Crystals that contain hafnium and their calculated minimum direct gaps

We calculated the minimum direct gaps of 11 crystals that contain hafnium with rSCAN as implemented in GPAW, and the table that follows reports the values obtained. As a preliminary step, the crystal structures had been relaxed with PBEsol, and these structures were then used unchanged. No calculation was needed for the mean atomic mass, which is obtained directly from the chemical formula.

```
crystal           minimum direct gap (eV)  mean atomic mass (u)
Cs2HfCl6 (Fm-3m)                      4.6                 73.00
HfO2 (Pa-3)                           5.0                 70.16
HfO2 (Pca2_1)                         5.2                 70.16
HfO2 (P4_2/nmc)                       5.3                 70.16
Hf2SnO6 (P-3m1)                       3.7                 63.52
ZrHf3O8 (P-42m)                       5.1                 62.89
SrHfO3 (I4/mcm)                       4.8                 62.82
Hf3GeO8 (Pmmm)                        2.2                 61.34
ZrHf2O6 (P-3m1)                       4.2                 60.47
HfTiS4 (P-4m2)                        0.6                 59.10
HfTiO4 (I-4m2)                        2.9                 48.39
```

The minimum direct gap spans a range from 0.6 eV for HfTiS4 up to 5.3 eV for HfO2 (P4_2/nmc). On the whole, the minimum direct gap is larger where the mean atomic mass is higher, even if not every pair of crystals follows this pattern. An exception to the trend appears when Cs2HfCl6 is compared with ZrHf3O8. The mean atomic mass of Cs2HfCl6, 73.00 u, is higher than that of ZrHf3O8, 62.89 u, and still its minimum direct gap is smaller, 4.6 eV against 5.1 eV. Although the mean atomic mass is almost identical for Hf3GeO8 (61.34 u) and ZrHf2O6 (60.47 u), their minimum direct gap differs markedly, at 2.2 eV against 4.2 eV.